### The shear modulus, effective electron mass and Poisson's ratio of crystals that contain silicon

The table below lists the shear modulus, effective electron mass and Poisson's ratio of 7 crystals that contain silicon, all of which were calculated with PBE in GPAW.

| crystal | shear modulus (GPa) | electron mass (mₑ) | Poisson's ratio |
|---|---|---|---|
| TiSiO4 (F-43m) | 26 | 3.79 | 0.3937 |
| Zn2SiGeAs4 (I-4) | 40 | 0.03 | 0.2422 |
| ZnSiAs2 (I-42d) | 42 | 0.06 | 0.2405 |
| Si4GeSn (I-4m2) | 50 | 0.29 | 0.2185 |
| Si2TeS3 (C2) | 16 | 0.53 | 0.2081 |
| Si2CO6 (C2) | 64 | 0.53 | 0.1894 |
| Si5GeSnC5 (R3) | 125 | 0.35 | 0.1889 |

The largest effective electron mass in the table belongs to TiSiO4 (3.79 mₑ), and the smallest to Zn2SiGeAs4 (0.03 mₑ). Within this set, the shear modulus does not follow the effective electron mass in any recognisable way.